The table below has 12 films that contain arsenic in it. The columns are mean nearest-neighbour distance and surface energy. None of it is measured. It all comes from PET-OMAD-S runs in UPET 0.3.1.

```
crystal             crystal structure    film  mean nearest-neighbour distance (Å)  surface energy (J/m²)
In5Sb2As3(100)                  I-4m2   6.7 Å                               2.6927                  0.492
In4SbAsP2(010)                     Cm  10.9 Å                               2.5789                  0.533
Al2Ga2Sb3As(11-20)                R3m   8.7 Å                               2.5720                  0.543
In2AsP(110)                     I-42d   6.3 Å                               2.5567                  0.641
Al2SbAs(11-20)                    R3m   6.3 Å                               2.4996                  0.658
AlGa2SbAs2(100)                Pmn2_1   8.2 Å                               2.4738                  0.613
Al2InAs3(11-20)                  P3m1   8.3 Å                               2.4719                  0.648
Al6As5P(010)                       Cm  18.0 Å                               2.4132                  0.783
CuGe2As3(010)                      Cc  17.8 Å                               2.3628                  0.634
Al2GaAsP2(010)                   Imm2   7.8 Å                               2.3558                  0.877
MgBe2As2(11-20)                 P-3m1  15.1 Å                               2.3464                  0.827
Al3As2N(100)                    I-4m2   3.8 Å                               2.1272                  0.655
```

The surface energy runs from 0.492 J/m² for In5Sb2As3(100) up to 0.877 J/m² for Al2GaAsP2(010). Now compare the mean nearest-neighbour distance with the surface energy. A larger mean nearest-neighbour distance mostly comes with a lower surface energy. But look at Al2SbAs(11-20) and CuGe2As3(010). Al2SbAs(11-20) has the larger mean nearest-neighbour distance, 2.4996 Å against 2.3628 Å. Yet its surface energy is higher: 0.658 J/m² against 0.634 J/m². Here's another one. In2AsP(110) has the larger mean nearest-neighbour distance, 2.5567 Å against 2.4738 Å for AlGa2SbAs2(100). But its surface energy is higher: 0.641 J/m² against 0.613 J/m². Split the table. The 5 crystals that contain antimony have a mean surface energy of 0.568 J/m². The others have 0.724 J/m².